Here we look at 12 crystals of space group R-3m. For each one, the table gives the volume per atom and density as calculated with PBE using the unnamed plane-wave code.

| crystal | volume per atom (Å³) | density (g/cm³) |
|---|---|---|
| Be2S5 | 16.3 | 2.592 |
| Mg2SO | 13.6 | 2.949 |
| B3As5 | 16.9 | 5.006 |
| AgO2 | 13.5 | 5.720 |
| Zn4As3O | 17.7 | 5.906 |
| Zn2Se3 | 20.3 | 6.021 |
| AsTe5 | 32.5 | 6.075 |
| Bi2Se3 | 31.7 | 6.863 |
| Nb3As2 | 18.5 | 7.689 |
| Tl2As3 | 26.7 | 7.889 |
| Tl | 31.4 | 10.811 |
| W2Cl | 17.9 | 12.434 |

A quick scan shows that the density ranges from 2.592 g/cm³ for Be2S5 up to 12.434 g/cm³ for W2Cl. As a general pattern, the density tends to be higher where the volume per atom is larger. Some crystals may not follow it.

Not every pair follows it. Compare AsTe5 and W2Cl: the volume per atom of AsTe5 is 32.5 Å³, that of W2Cl is 17.9 Å³, but for the density we find 6.075 g/cm³ for AsTe5 and 12.434 g/cm³ for W2Cl, so the density of AsTe5 is lower. Density is the mean atomic mass divided by the volume per atom. With the mass in u and the volume in Å³, multiplying by 1.6605 gives the density in g/cm³. Even with almost the same volume per atom, 17.7 Å³ for Zn4As3O and 17.9 Å³ for W2Cl, these two crystals differ clearly in density, at 5.906 g/cm³ and 12.434 g/cm³.